### Bulk modulus and band gap for a set of crystals of space group Fm-3m

Here we consider 6 crystals of space group Fm-3m and report their bulk modulus and band gap, which were calculated at the LDA level with the unnamed code. Unlike the other columns, the mean atomic mass is fixed by the formula and needs no calculation.

| crystal | bulk modulus (GPa) | mean atomic mass (u) | band gap (eV) |
|---|---|---|---|
| AlN | 277 | 20.5 | 4.7 |
| Hf | 116 | 178.5 | 0.0 |
| GeSe | 71 | 75.8 | 0.3 |
| InSb | 61 | 118.3 | 0.0 |
| K2PtCl6 | 25 | 54.0 | 1.5 |
| Cs2GeF6 | 24 | 50.3 | 6.5 |

The band gap and the mean atomic mass broadly move in opposite directions: where the band gap is larger, the mean atomic mass is usually lower. Not every pair follows this pattern. Although Cs2GeF6 has a larger band gap than AlN, 6.5 eV versus 4.7 eV, its mean atomic mass of 50.3 u is higher than that of AlN, which is 20.5 u.